# Films that contain rhenium: density of states near the Fermi level, surface energy and work function

The table lists the density of states near the Fermi level, surface energy and work function of 12 films that contain rhenium. All values were calculated with PBEsol in VASP 6.6.1.

| crystal | crystal structure | film | DOS within 0.2 eV of the Fermi level (states/eV per atom) | surface energy (J/m²) | work function (eV) |
|---|---|---|---|---|---|
| CoReB(100) | Pnma | 5.6 Å | 0.8 | 3.773 | 5.33 |
| IrRe3(100) | I4/mmm | 5.8 Å | 1.3 | 4.058 | 5.08 |
| PtReTe2S2(110) | Imm2 | 10.2 Å | 0.4 | 0.445 | 5.03 |
| Re3N(11-20) | P-6m2 | 7.0 Å | 0.8 | 4.075 | 4.82 |
| TaRe2(110) | I4/mmm | 6.7 Å | 1.0 | 3.034 | 4.72 |
| ReSi(001) | P2_13 | 7.1 Å | 0.7 | 2.710 | 4.67 |
| NbReSi(10-10) | P-62m | 5.9 Å | 1.0 | 3.013 | 4.53 |
| CoReSi2(001) | P2_1 | 9.3 Å | 0.8 | 2.731 | 4.47 |
| ReMo4(100) | C2/m | 6.4 Å | 1.2 | 3.492 | 4.31 |
| Y2AlRe2Sb(010) | Amm2 | 8.4 Å | 0.6 | 1.753 | 4.13 |
| ZrReSi(10-10) | P-62m | 18.0 Å | 0.5 | 3.004 | 4.07 |
| ReTe2(001) | Pa-3 | 6.5 Å | 0.5 | 0.285 | 4.01 |

The table shows a tendency. A higher density of states near the Fermi level usually comes with a higher surface energy. Compare ReMo4(100) with Re3N(11-20). ReMo4(100) has the higher density of states near the Fermi level of the two, 1.2 states/eV per atom against 0.8 states/eV per atom. Its surface energy is still lower, 3.492 J/m² against 4.075 J/m². This pair is an exception. The tendency also fails for NbReSi(10-10) relative to CoReB(100). Here NbReSi(10-10) is the crystal with the higher density of states near the Fermi level, 1.0 states/eV per atom as opposed to 0.8 states/eV per atom. Its surface energy, however, is lower than that of CoReB(100), with 3.013 J/m² as opposed to 3.773 J/m². No crystal in the table exceeds the surface energy of Re3N(11-20), which is 4.075 J/m². None falls below that of ReTe2(001), which is 0.285 J/m².